Calculated mean nearest-neighbour distance and work function of films with (010) faces that contain nitrogen

The table reports mean nearest-neighbour distance and work function for 8 films with (010) faces that contain nitrogen. These values were not measured but calculated, with PBE in Quantum ESPRESSO 7.5.

| crystal | crystal structure | film | mean nearest-neighbour distance (Å) | work function (eV) |
|---|---|---|---|---|
| Nb3CN2(010) | Immm | 8.8 Å | 2.16 | 3.27 |
| Nb5VN3(010) | Cm | 4.6 Å | 2.02 | 3.46 |
| HfTiN(010) | Pmn2_1 | 10.4 Å | 2.13 | 3.71 |
| Ta2NbCN2(010) | Amm2 | 18.5 Å | 2.08 | 4.50 |
| Ti6CN5(010) | C2/m | 4.5 Å | 2.07 | 3.18 |
| Hf4CN(010) | Cmmm | 7.6 Å | 2.23 | 3.47 |
| Ti2CrN3(010) | Immm | 8.4 Å | 2.04 | 3.37 |
| ZrHf4C2N3(010) | Imm2 | 9.2 Å | 2.20 | 2.61 |

Within this set, the mean nearest-neighbour distance cannot be inferred from the work function, as no clear trend connects the two. Values of the mean nearest-neighbour distance range from 2.02 Å for Nb5VN3(010) to 2.23 Å for Hf4CN(010).